The table covers 18 carbon vacancies. Their outward shift of the neighbours, defect formation energy and density of states near the Fermi level were not measured but calculated, using PBE as implemented in Quantum ESPRESSO 7.5.

| crystal | crystal structure | defect | mean outward shift of neighbours (Å) | defect formation energy (eV) | DOS within 0.4 eV of the Fermi level (states/eV per atom) |
|---|---|---|---|---|---|
| TiC | rock salt | C vacancy, cell of 31 atoms | 0.08 | -1.0 | 0.23 |
| HfTi2MoC4 | P2/m | C vacancy (next to 1 Hf, 2 Mo and 3 Ti), cell of 31 atoms | 0.12 | -0.3 | 0.32 |
| ZrHfC2 | R-3m | C vacancy, cell of 27 atoms | 0.09 | 1.2 | 0.19 |
| ZrTa2C3 | P-3m1 | C vacancy (next to 3 Ta and 3 Zr), cell of 23 atoms | 0.06 | 1.1 | 0.32 |
| HfTa3C4 | Pm-3m | C vacancy (next to 2 Hf and 4 Ta), cell of 31 atoms | 0.09 | 0.8 | 0.31 |
| Ta3NbC4 | Cmmm | C vacancy (next to 1 Nb and 5 Ta), cell of 31 atoms | 0.08 | 0.5 | 0.33 |
| TiMoC2 | R-3m | C vacancy, cell of 27 atoms | 0.12 | -0.4 | 0.38 |
| ZrC | rock salt | C vacancy, cell of 31 atoms | 0.08 | 1.1 | 0.23 |
| ZrSiC2 | Pmc2_1 | C vacancy (4-fold site), cell of 31 atoms | 0.03 | 1.0 | 0.17 |
| HfC | I4/mmm | C vacancy, −0.8% biaxial strain in the (001) plane, cell of 31 atoms | 0.07 | 1.3 | 0.19 |
| HfTiC2 | R-3m | C vacancy, cell of 27 atoms | 0.10 | 0.9 | 0.21 |
| Si5GeC4 | Imm2 | C vacancy (site 2 of 2), cell of 29 atoms | -0.06 | 3.2 | 0.12 |
| TiTa2Nb2C5 | Cm | C vacancy (site 1 of 5), cell of 29 atoms | 0.11 | 0.4 | 0.34 |
| Ti4C3N | R-3m | C vacancy (site 2 of 2), cell of 31 atoms | 0.08 | 1.0 | 0.28 |
| TiTa3C4 | Pm-3m | C vacancy (next to 6 Ta), cell of 31 atoms | 0.09 | 0.5 | 0.33 |
| Hf2InC | P6_3/mmc | C vacancy, cell of 31 atoms | 0.07 | 3.4 | 0.35 |
| TaC | P6_3/mmc | C vacancy, cell of 31 atoms | -0.01 | 1.6 | 0.39 |
| Ti4CN3 | Cmmm | C vacancy, cell of 31 atoms | 0.10 | 1.0 | 0.39 |

The defect formation energy ranged from -1.0 eV for the C vacancy in TiC to 3.4 eV for the C vacancy in Hf2InC. In most pairs of crystals, the one with the larger outward shift of the neighbours had the lower defect formation energy. The C vacancy in HfTiC2 and the C vacancy in TiC did not fit this. The outward shift of the neighbours of the C vacancy in HfTiC2 was larger (0.10 Å against 0.08 Å), but its defect formation energy, 0.9 eV, was higher than the -1.0 eV of the C vacancy in TiC. The C vacancy in Ti4CN3 compared with the C vacancy in Ta3NbC4 is an exception too. Although the outward shift of the neighbours of the C vacancy in Ti4CN3 is larger (0.10 Å against 0.08 Å), its defect formation energy is higher: 1.0 eV against 0.5 eV. The mean defect formation energy was 0.3 eV for the 8 crystals that contain titanium and 1.5 eV for the rest. Each defect was neutral, and its energy was referenced to the pure elements with which atoms were exchanged.